**Computed density, transverse speed of sound and bulk modulus of crystals of three elements**

This file holds density, transverse speed of sound and bulk modulus for 12 crystals of three elements. The values come from PBEsol calculations run in SIESTA.

| crystal | structure | density (g/cm³) | transverse speed of sound (km/s) | bulk modulus (GPa) |
|---|---|---|---|---|
| Li4Mg3Bi | Im-3m | 3.19 | 2.6 | 29 |
| K2PtCl6 | Fm-3m | 3.59 | 1.7 | 19 |
| LiInSe2 | I-42d | 4.43 | 1.7 | 31 |
| Al2BiAs | P-4m2 | 5.09 | 2.4 | 54 |
| MgCdGe | half-Heusler | 5.30 | 2.2 | 56 |
| Cd8TeSe7 | P3m1 | 5.57 | 1.6 | 51 |
| Cu3AsSe4 | P-43m | 5.61 | 1.8 | 75 |
| GaInO3 | P6_3/mmc | 6.56 | 3.4 | 180 |
| BaFeO3 | cubic perovskite | 6.74 | 3.9 | 160 |
| ZnPbS2 | R-3m | 6.83 | 2.2 | 83 |
| LiBiO3 | R3c | 7.33 | 2.9 | 85 |
| Cu2AgRh | P2/m | 10.46 | 2.4 | 179 |

Among these crystals, the bulk modulus of GaInO3 is highest, at 180 GPa. The bulk modulus of K2PtCl6 is lowest, at 19 GPa. Sorting by density roughly sorts by bulk modulus too. Crystals with a higher density mostly have a higher bulk modulus. One exception is LiBiO3. It has a higher density than GaInO3 (7.33 g/cm³ against 6.56 g/cm³), but its bulk modulus is lower (85 GPa against 180 GPa). BaFeO3 and ZnPbS2 have nearly the same density (6.74 g/cm³ and 6.83 g/cm³). Their bulk modulus differs clearly: 160 GPa against 83 GPa.